Computed longitudinal speed of sound, Young's modulus, Debye temperature and Poisson's ratio for crystals of space group Pmm2

Calculated longitudinal speed of sound, Young's modulus, Debye temperature and Poisson's ratio for 8 crystals of space group Pmm2 follow. Method: MACE-MPA-0, program: MACE 0.3.16.

| crystal | longitudinal speed of sound (km/s) | Young's modulus (GPa) | elastic Debye temperature (K) | Poisson's ratio |
|---|---|---|---|---|
| Ba10Al10InPb | 3.4 | 43.60 | 202.71 | 0.252 |
| ZnCd3Te2SeS | 3.5 | 41.58 | 184.28 | 0.339 |
| BaZr2PbO6 | 5.8 | 167.82 | 414.54 | 0.296 |
| Hf2SN | 5.1 | 224.27 | 374.20 | 0.297 |
| CuPd2Sn | 4.0 | 91.16 | 239.41 | 0.376 |
| CoNiRu | 6.2 | 299.46 | 494.35 | 0.280 |
| NbVCN | 8.4 | 304.74 | 623.98 | 0.349 |
| Zr2Pt2SiGe3 | 4.5 | 141.15 | 301.14 | 0.319 |

Young's modulus is highest for NbVCN, at 304.74 GPa, and lowest for ZnCd3Te2SeS, at 41.58 GPa. Crystals with a higher Debye temperature mostly have a higher Young's modulus as well. An exception: BaZr2PbO6 has a higher Debye temperature than Hf2SN (414.54 K, 374.20 K), while its Young's modulus of 167.82 GPa is lower than the 224.27 GPa of Hf2SN.